The following table brings together 20 point defects in crystals that contain gallium, with substitution energy and distance to the site's neighbours for each, as calculated with PBE+D3(BJ) in the unnamed program.

| crystal | crystal structure | defect | substitution energy (eV) | mean distance to neighbours (Å) |
|---|---|---|---|---|
| GaIn2Se3 | P1 | Sn-doped, cell of 36 atoms | 1.24 | 2.75 |
| Al3Ga5Se8 | P3m1 | Cd-doped, cell of 64 atoms | 1.17 | 2.61 |
| GaIn3Se3S | P3m1 | Sb-doped, −3% biaxial strain in the (0001) plane, cell of 32 atoms | 2.46 | 2.79 |
| GaTlTeSe | P-6m2 | As-doped, cell of 32 atoms | 0.77 | 2.46 |
| GaIn3S4 | P3m1 | Sn-doped, cell of 32 atoms | 1.22 | 2.63 |
| Ga3InSeS3 | P3m1 | As-doped, cell of 32 atoms | 1.70 | 2.40 |
| Ga3InS4 | P3m1 | Cd-doped, cell of 32 atoms | 1.14 | 2.52 |
| GaIn3TeSe3 | P3m1 | Br-doped, cell of 32 atoms | −0.32 | 2.82 |
| Ga8Se7S | Cm | Al-doped, cell of 32 atoms | −0.36 | 2.40 |
| GaInS2 | R3m | Hg-doped, cell of 28 atoms | 1.48 | 2.58 |
| Ga4Te3Se | P-3m1 | P-doped, cell of 48 atoms | 0.60 | 2.34 |
| Ga2TeSe | P3m1 | Sb-doped, cell of 48 atoms | 1.37 | 2.63 |
| Ga3InSe3S | P3m1 | Sn-doped, cell of 32 atoms | 0.98 | 2.69 |
| Ga4TeSe2S | P3m1 | Br-doped, cell of 32 atoms | 0.89 | 2.69 |
| Ga2In2Se3S | P3m1 | Br-doped, cell of 32 atoms | 0.70 | 2.76 |
| GaSe | R3m | P-doped, +2% biaxial strain in the (0001) plane, cell of 28 atoms | 1.30 | 2.35 |
| Ga3In3Te4Se2 | Cm | Sb-doped, cell of 36 atoms | 1.23 | 2.75 |
| GaInTeSe | Cm | Sb-doped, cell of 32 atoms | 1.14 | 2.73 |
| Ga3InSe2S2 | P3m1 | Al-doped, cell of 32 atoms | −0.89 | 2.35 |
| AlGaIn2Se3S | P3m1 | Fe-doped, cell of 32 atoms | 1.75 | 2.39 |

The substitution energy and the distance to the site's neighbours show no clear connection in this table. Here the defects carry no charge, and their energies are calculated for exchange of atoms with the pure elements.